Calculated volume per atom, formation energy and density for crystals that contain silicon

This table reports calculated volume per atom, formation energy and density for 10 crystals that contain silicon. The calculations used PBEsol in GPAW.

```
crystal,volume per atom (Å³),formation energy (eV/atom),density (g/cm³)
Si3GeSn2 (Imm2),24.91,0.12,4.381
Mg8SiSn3 (Pm-3m),24.29,-0.19,3.296
SiGe7 (P3m1),22.54,0.02,4.941
Si5Ge7 (Cm),21.66,0.03,4.146
Pt2SiGe (Pmn2_1),15.56,-0.61,13.099
Rb3SiH7 (P4/mbm),15.19,-0.21,2.897
HfTi7Si8 (Pm),14.86,-0.84,5.156
NiIrSi4 (P4/mmm),14.17,-0.52,7.095
Pd2Si (P6_3/mmc),13.91,-0.56,9.589
Co4Si3Ge (P2_1),10.97,-0.60,7.428
```

Crystals with a larger volume per atom tend to have a higher formation energy. Pt2SiGe and NiIrSi4 depart from this tendency. Pt2SiGe has the larger volume per atom (15.56 Å³ against 14.17 Å³), yet its formation energy (−0.61 eV/atom) is lower than that of NiIrSi4 (−0.52 eV/atom).